Crystals of space group P3m1 that contain antimony: volume per atom and density

This table covers 14 crystals of space group P3m1 that contain antimony. It gives their volume per atom and density, calculated with PBE. The program was VASP 6.6.1. The mean atomic mass is not a calculated result. It follows from the formula.

```
crystal      mean atomic mass (u)  volume per atom (Å³)  density (g/cm³)
Al2GaSbN4                    37.7                 12.76            4.905
Al8Sb3As2P3                  51.5                 24.83            3.444
Al6SbAs5                     54.9                 24.60            3.703
AlB2Sb3                      69.0                 21.98            5.211
ScAl2BSb4                    74.6                 28.46            4.352
GaB2Sb3                      76.1                 21.90            5.771
InB2Sb3                      83.6                 23.52            5.904
Ga2InSbAs2                   87.6                 27.86            5.224
In6SbAs2P3                   87.8                 29.08            5.013
In3B3Sb5As                   88.4                 24.05            6.102
In8Sb3As3P2                  98.2                 31.29            5.209
AlIn5Sb6                    111.0                 35.44            5.199
AuGe2SbTe5                  122.4                 28.09            7.239
AuSn2SbTe5                  132.7                 30.64            7.190
```

In most cases a higher mean atomic mass goes with a larger volume per atom. This is a tendency, not a law. Not every pair fits. For In3B3Sb5As the mean atomic mass is 88.4 u and the volume per atom is 24.05 Å³. For ScAl2BSb4 they are 74.6 u and 28.46 Å³. The volume per atom of In3B3Sb5As is smaller, although its mean atomic mass is higher. GaB2Sb3 is also an exception. Its mean atomic mass is higher than that of Al8Sb3As2P3, 76.1 u against 51.5 u. Yet its volume per atom is smaller: 21.90 Å³ against 24.83 Å³. Crystals that contain gallium: 3 entries, mean volume per atom 20.84 Å³. All others: mean volume per atom 27.45 Å³. The volume per atom is not monotonic in AlB2Sb3 21.98 Å³, GaB2Sb3 21.90 Å³, InB2Sb3 23.52 Å³, although only one element changes down the group.